The table below lists density of states near the Fermi level and defect formation energy for 11 point defects in crystals that contain oxygen, calculated with PBEsol in Quantum ESPRESSO.

```
crystal     crystal structure                                                     defect  DOS within 0.4 eV of the Fermi level (states/eV per atom)  defect formation energy (eV)
Zr3O                   P6_322                           O interstitial, cell of 25 atoms                                                       0.61                           0.3
CuO                  P4_2/mmc                          Li interstitial, cell of 33 atoms                                                       0.56                          -0.5
IrO2                   rutile                               Ir vacancy, cell of 23 atoms                                                       0.54                           0.4
ZnCuO2                   P3m1        O vacancy (next to 1 Cu and 3 Zn), cell of 35 atoms                                                       0.52                           2.8
TiO                      C2/m                  O vacancy (site 3 of 3), cell of 29 atoms                                                       0.51                           5.9
ZrHfNb2O8                  Pm  O vacancy (next to 2 Hf, 1 Nb and 1 Zr), cell of 23 atoms                                                       0.42                           5.7
ReW2O9                   Cmmm                  O vacancy (site 4 of 4), cell of 23 atoms                                                       0.38                           4.5
BaSrZrNbO6              F-43m                        Zr-on-Sr antisite, cell of 40 atoms                                                       0.34                           5.6
Sr2TiNbO6              P4/mmm                 O vacancy (next to 2 Ti), cell of 29 atoms                                                       0.31                           6.1
Sr3TiNb2O9              P-3m1          Nb-on-Sr antisite (site 1 of 2), cell of 30 atoms                                                       0.31                           6.4
Ba2ZrTaO6              P4/mmm                               Ba vacancy, cell of 29 atoms                                                       0.10                           2.1
```

Defect formation energy generally runs against density of states near the Fermi level: crystals whose density of states near the Fermi level is higher mostly have a lower defect formation energy. Compare the O vacancy in TiO and the Ba vacancy in Ba2ZrTaO6: the O vacancy in TiO has the higher density of states near the Fermi level (0.51 states/eV per atom, 0.10 states/eV per atom), yet its defect formation energy of 5.9 eV is higher than that of the Ba vacancy in Ba2ZrTaO6, 2.1 eV.